Calculated values of maximum gap near the Fermi level and maximum atomic spin moment for point defects in crystals that contain silicon

For 12 point defects in crystals that contain silicon, the maximum gap near the Fermi level and maximum atomic spin moment were calculated with PBEsol+D3(BJ), using SIESTA 5.4.2, and are given in the following table. The structures used here are those obtained earlier by relaxation with PBEsol.

```
crystal    crystal structure                                               defect  max. gap near the Fermi level (eV)  max. spin moment of an atom (μB)
ZnSiAs2                I-42d                         As vacancy, cell of 31 atoms                               0.414                              0.20
ZnCdSiO4          I2_12_12_1                            P-doped, cell of 28 atoms                               0.697                              0.61
Si5GeN8                  I-4  N vacancy (next to 1 Ge and 2 Si), cell of 27 atoms                               1.211                              0.31
Zn4SiSnO8                I-4                         Zn vacancy, cell of 27 atoms                               1.910                              0.31
Si3Ge3N8                  R3                            C-doped, cell of 28 atoms                               1.980                              0.66
Si3N4                 P6_3/m            N vacancy (site 1 of 2), cell of 41 atoms                               2.289                              0.21
SiGeO4                    C2                            N-doped, cell of 36 atoms                               2.348                              0.71
Mg2SiGeN4               P2_1           Mg vacancy (site 1 of 2), cell of 31 atoms                               2.771                              0.44
Si2GeN4                   Pm           Ge vacancy (site 2 of 2), cell of 27 atoms                               3.120                              0.93
NaAlSi2O6               C2/c                         Al vacancy, cell of 39 atoms                               5.075                              0.52
SiO2                    C2/c                           Ga-doped, cell of 24 atoms                               5.088                              0.22
Si2CO6                    C2                                                25% B                               6.079                              0.21
```

With respect to the maximum atomic spin moment, the extremes are the Ge vacancy in Si2GeN4 at 0.93 μB and the As vacancy in ZnSiAs2 at 0.20 μB. For the crystals in the table, the maximum atomic spin moment does not follow the maximum gap near the Fermi level in any evident way. A similar maximum gap near the Fermi level does not imply a similar maximum atomic spin moment. For the Al vacancy in NaAlSi2O6 and Ga-doped SiO2 the maximum gap near the Fermi level is 5.075 eV and 5.088 eV, while the maximum atomic spin moment is 0.52 μB and 0.22 μB.